Below are 13 films with (001) faces that contain oxygen with their electron affinity, band gap and surface energy, each calculated in CP2K 2026.2 using PBEsol.

```json
[
  {"crystal": "ZrTiO4(001)", "crystal structure": "P2_1", "film": "15.3 Å", "electron affinity (eV)": 1.31, "band gap (eV)": 2.501, "surface energy (J/m²)": 2.606},
  {"crystal": "TiO2(001)", "crystal structure": "P4_2/mnm", "film": "4.4 Å", "electron affinity (eV)": 3.95, "band gap (eV)": 1.409, "surface energy (J/m²)": 2.090},
  {"crystal": "HfO2(001)", "crystal structure": "rutile", "film": "6.4 Å", "electron affinity (eV)": 2.15, "band gap (eV)": 4.326, "surface energy (J/m²)": 1.852},
  {"crystal": "GeO2(001)", "crystal structure": "rutile", "film": "5.8 Å", "electron affinity (eV)": 6.37, "band gap (eV)": 1.937, "surface energy (J/m²)": 1.389},
  {"crystal": "LiScO2(001)", "crystal structure": "P4_12_12", "film": "9.9 Å", "electron affinity (eV)": 1.56, "band gap (eV)": 3.554, "surface energy (J/m²)": 1.286},
  {"crystal": "NiWO4(001)", "crystal structure": "P2/c", "film": "4.9 Å", "electron affinity (eV)": 6.04, "band gap (eV)": 0.594, "surface energy (J/m²)": 1.219},
  {"crystal": "TiGe2O6(001)", "crystal structure": "C2/c", "film": "10.5 Å", "electron affinity (eV)": 4.70, "band gap (eV)": 2.698, "surface energy (J/m²)": 1.200},
  {"crystal": "Hf3TiO8(001)", "crystal structure": "Immm", "film": "10.0 Å", "electron affinity (eV)": 5.48, "band gap (eV)": 1.586, "surface energy (J/m²)": 1.148},
  {"crystal": "ZrGeO4(001)", "crystal structure": "I4_1/a", "film": "10.5 Å", "electron affinity (eV)": 3.89, "band gap (eV)": 3.686, "surface energy (J/m²)": 1.116},
  {"crystal": "TaAlO4(001)", "crystal structure": "C2/m", "film": "12.3 Å", "electron affinity (eV)": 3.13, "band gap (eV)": 3.904, "surface energy (J/m²)": 0.928},
  {"crystal": "Sr2TiO4(001)", "crystal structure": "I4/mmm", "film": "18.8 Å", "electron affinity (eV)": 2.05, "band gap (eV)": 2.004, "surface energy (J/m²)": 0.720},
  {"crystal": "Ba2PbO4(001)", "crystal structure": "I4/mmm", "film": "19.9 Å", "electron affinity (eV)": 2.73, "band gap (eV)": 1.369, "surface energy (J/m²)": 0.606},
  {"crystal": "Ba2HfO4(001)", "crystal structure": "I4/mmm", "film": "20.0 Å", "electron affinity (eV)": 0.56, "band gap (eV)": 3.195, "surface energy (J/m²)": 0.553}
]
```

Sorted by surface energy, the crystals show no clear pattern in electron affinity. At the top in surface energy stands ZrTiO4(001) with 2.606 J/m², at the bottom Ba2HfO4(001) with 0.553 J/m².